### Films that contain silicon: minimum direct gap, electron affinity and ionisation energy

Here is a table of 11 films that contain silicon with their minimum direct gap, electron affinity and ionisation energy, all calculated with PBE0@PBE in GPAW. The atomic positions and cell shapes were taken from a prior PBEsol relaxation.

| crystal | crystal structure | film | minimum direct gap (eV) | electron affinity (eV) | ionisation energy (eV) |
|---|---|---|---|---|---|
| SiGeO4(010) | Pc | 15.3 Å | 4.22 | 4.216 | 8.432 |
| SiS2(110) | I-42d | 9.5 Å | 4.28 | 3.578 | 7.857 |
| Si3Ge(11-20) | R3m | 7.8 Å, H-capped | 2.47 | 2.900 | 5.374 |
| Si2Ge3Sn(010) | Imm2 | 12.1 Å, H-capped | 1.87 | 2.961 | 4.836 |
| KAgSiO3(001) | C2/c | 7.5 Å | 4.69 | 2.124 | 6.726 |
| SiO2(0001) | P3_121 | 5.5 Å | 6.29 | 3.839 | 10.011 |
| MgSiN2(010) | Pna2_1 | 6.5 Å | 5.07 | 2.035 | 6.713 |
| SnSiO4(110) | C222_1 | 15.3 Å | 5.34 | 4.955 | 10.058 |
| HfSiO4(110) | I4_1/amd | 11.6 Å | 7.16 | 2.426 | 9.585 |
| Si2N2O(010) | Cmc2_1 | 5.5 Å | 4.98 | 2.855 | 7.674 |
| Y2Si2O7(110) | C2/m | 10.7 Å | 6.71 | 1.330 | 8.039 |

At the top end of the minimum direct gap column sits HfSiO4(110) with 7.16 eV. At the bottom end sits Si2Ge3Sn(010) with 1.87 eV. The ionisation energy and the minimum direct gap broadly move together here. A higher ionisation energy usually means a larger minimum direct gap, though not in every case. SiGeO4(010) and MgSiN2(010) are a case where the trend breaks. Although SiGeO4(010) has the higher ionisation energy, at 8.432 eV versus 6.713 eV, its minimum direct gap is smaller, at 4.22 eV versus 5.07 eV. Another exception shows up when SnSiO4(110) is compared with HfSiO4(110). The ionisation energy of SnSiO4(110) is higher, 10.058 eV against 9.585 eV, yet its minimum direct gap is smaller: 5.34 eV for SnSiO4(110) and 7.16 eV for HfSiO4(110).